Calculated minimum direct gap, electron affinity and surface energy for films that contain selenium

Values of minimum direct gap, electron affinity and surface energy for 9 films that contain selenium follow. They were calculated with PBEsol in Quantum ESPRESSO 7.5.

```
crystal,crystal structure,film,minimum direct gap (eV),electron affinity (eV),surface energy (J/m²)
YHSe(11-20),P-6m2,9.5 Å,1.6,3.13,1.24
MgCdSe2(11-20),R3m,8.5 Å,1.9,4.08,0.41
Pb6Te3Se2S(010),C2/m,19.9 Å,0.4,4.28,0.41
Sc2GeTe2Se2(010),Imm2,8.5 Å,0.7,4.24,0.36
Zn2SeS(100),Pmn2_1,3.9 Å,3.0,3.19,0.35
ZnSe2(110),Pa-3,4.4 Å,1.2,4.29,0.35
Pb5Te2Se2S(11-20),R3m,4.4 Å,1.4,3.42,0.27
GeSnTeSe(11-20),R3m,4.2 Å,0.9,3.92,0.27
InAgSeS(11-20),R3m,3.8 Å,2.5,3.59,0.22
```

At 4.29 eV, the electron affinity of ZnSe2(110) is the largest electron affinity in the table. At 3.13 eV, that of YHSe(11-20) is the smallest electron affinity. On the whole, the minimum direct gap is smaller where the electron affinity is larger. The trend does not hold for MgCdSe2(11-20) and Pb5Te2Se2S(11-20). MgCdSe2(11-20) has the larger electron affinity, 4.08 eV against 3.42 eV, but its minimum direct gap is larger, 1.9 eV against 1.4 eV.